## Calculated transverse speed of sound, volume per atom and shear modulus of crystals that contain zinc

This table holds calculated transverse speed of sound, volume per atom and shear modulus for 17 crystals that contain zinc. The method was r2SCAN, run in GPAW 26.7.0. The mean atomic mass was worked out from the formula. The calculations did not produce it. Some of these crystals exist only on paper. Calculations of this kind do not show which can be made.

```
crystal        structure  transverse speed of sound (km/s)  mean atomic mass (u)  volume per atom (Å³)  shear modulus (GPa)
ZnCd2Te3           I-4m2                              1.73                   112                32.720                 17.1
ZnCdSe2            P-4m2                              1.97                    84                25.517                 21.2
ZnCdSe2            I-42d                              2.00                    84                25.462                 21.8
ZnCdSeS             Pmm2                              2.13                    72                23.816                 22.8
Zn3HgSe2S2          P3m1                              2.13                    77                22.640                 25.8
Zn3HgSeS3           P3m1                              2.22                    71                21.694                 26.8
ZnTe              P6_422                              2.22                    96                25.668                 30.8
CsZn4AsP2         P4/mmm                              2.30                    66                22.047                 26.5
ZnInCdCuS4           I-4                              2.36                    61                21.714                 25.8
HfZn3AlGa2          C2/m                              2.72                    77                17.791                 53.5
Zn4SeS3            P-43m                              2.79                    55                20.161                 35.0
ZnSiSbAs      I2_12_12_1                              2.87                    73                24.294                 40.8
MgZn2S3             P3m1                              2.93                    42                20.492                 29.2
Li2Zn2SbP          P-4m2                              2.99                    50                18.293                 40.1
Li2ZnGe            F-43m                              3.24                    38                14.300                 46.3
ZnGeP2             I-42d                              3.65                    50                19.886                 55.6
LiZnP       half-Heusler                              3.92                    34                15.469                 56.8
```

For LiZnP, the shear modulus is 56.8 GPa. No other crystal here reaches that. At the other end stands ZnCd2Te3, with 17.1 GPa. The transverse speed of sound tends to follow the shear modulus. It is mostly higher where the shear modulus is higher. HfZn3AlGa2 is an exception. Its shear modulus is higher than that of MgZn2S3, 53.5 GPa against 29.2 GPa. Yet its transverse speed of sound is lower, 2.72 km/s against 2.93 km/s. The crystals that contain cadmium number 5. They have a mean shear modulus of 21.7 GPa. For the rest it is 38.9 GPa.